**Worked example: formation energy, transverse speed of sound, bulk modulus and shear modulus of crystals of space group P-62m**

The table below lists the formation energy, transverse speed of sound, bulk modulus and shear modulus of 10 crystals of space group P-62m. All values were calculated with PET-OMat-S in UPET.

```json
[
  {"crystal": "HfNb2Mo3N6", "formation energy (eV/atom)": -0.845, "transverse speed of sound (km/s)": 4.428, "bulk modulus (GPa)": 322, "shear modulus (GPa)": 186.14},
  {"crystal": "Sc5GaN6", "formation energy (eV/atom)": -1.576, "transverse speed of sound (km/s)": 4.287, "bulk modulus (GPa)": 161, "shear modulus (GPa)": 72.63},
  {"crystal": "Mo6As5P", "formation energy (eV/atom)": -0.292, "transverse speed of sound (km/s)": 3.661, "bulk modulus (GPa)": 185, "shear modulus (GPa)": 113.83},
  {"crystal": "CoWGe", "formation energy (eV/atom)": 0.053, "transverse speed of sound (km/s)": 2.700, "bulk modulus (GPa)": 227, "shear modulus (GPa)": 94.13},
  {"crystal": "HfZnGa", "formation energy (eV/atom)": -0.263, "transverse speed of sound (km/s)": 2.277, "bulk modulus (GPa)": 106, "shear modulus (GPa)": 52.36},
  {"crystal": "ThCoSn", "formation energy (eV/atom)": -0.535, "transverse speed of sound (km/s)": 2.128, "bulk modulus (GPa)": 108, "shear modulus (GPa)": 48.32},
  {"crystal": "GaPd2", "formation energy (eV/atom)": -0.592, "transverse speed of sound (km/s)": 2.000, "bulk modulus (GPa)": 143, "shear modulus (GPa)": 41.44},
  {"crystal": "YMgPt", "formation energy (eV/atom)": -0.964, "transverse speed of sound (km/s)": 1.895, "bulk modulus (GPa)": 83, "shear modulus (GPa)": 28.58},
  {"crystal": "Hf6Ga2W", "formation energy (eV/atom)": -0.193, "transverse speed of sound (km/s)": 1.732, "bulk modulus (GPa)": 114, "shear modulus (GPa)": 37.79},
  {"crystal": "GaPt2", "formation energy (eV/atom)": -0.461, "transverse speed of sound (km/s)": 1.438, "bulk modulus (GPa)": 195, "shear modulus (GPa)": 34.51}
]
```

Of all crystals in the table, CoWGe has the highest formation energy, 0.053 eV/atom, while Sc5GaN6 has the lowest formation energy, -1.576 eV/atom. In this table, transverse speed of sound and formation energy are not related in any clear way.